The table lists 9 films with (010) faces with their minimum direct gap, electron affinity and ionisation energy. All values were calculated with PBE0@PBE in GPAW. The crystal structures had been relaxed with PBE before these calculations.

```
crystal         crystal structure    film  minimum direct gap (eV)  electron affinity (eV)  ionisation energy (eV)
BaSeS(010)                     Cc   4.9 Å                      3.5                    2.82                    6.32
ZnCd2Te2S(010)                 Cm   8.8 Å                      3.1                    3.40                    6.45
GaAlN2(010)                    Cm   7.9 Å                      4.1                    2.91                    6.98
LiInSe2(010)               Pna2_1   8.6 Å                      3.4                    3.65                    7.06
Li2AgBr3(010)                C2/m  12.0 Å                      4.8                    2.70                    7.39
Zn2CdO3(010)                 Imm2  20.4 Å                      2.3                    5.50                    7.79
YTaO4(010)                   C2/c  16.6 Å                      6.2                    2.54                    8.74
TaAlO4(010)                  Pbcn   5.7 Å                      7.0                    2.18                    9.14
SrMgF4(010)                Cmc2_1  14.7 Å                      9.2                    0.96                   10.16
```

Zn2CdO3(010) has the largest electron affinity, with 5.50 eV. SrMgF4(010) has the smallest, with 0.96 eV. The electron affinity and the minimum direct gap tend to move in opposite directions. Where the electron affinity is larger, the minimum direct gap is mostly smaller. GaAlN2(010) and BaSeS(010) form an exception. The electron affinity of GaAlN2(010) is 2.91 eV, against 2.82 eV for BaSeS(010). The minimum direct gap of GaAlN2(010) is 4.1 eV, which is larger than the 3.5 eV of BaSeS(010).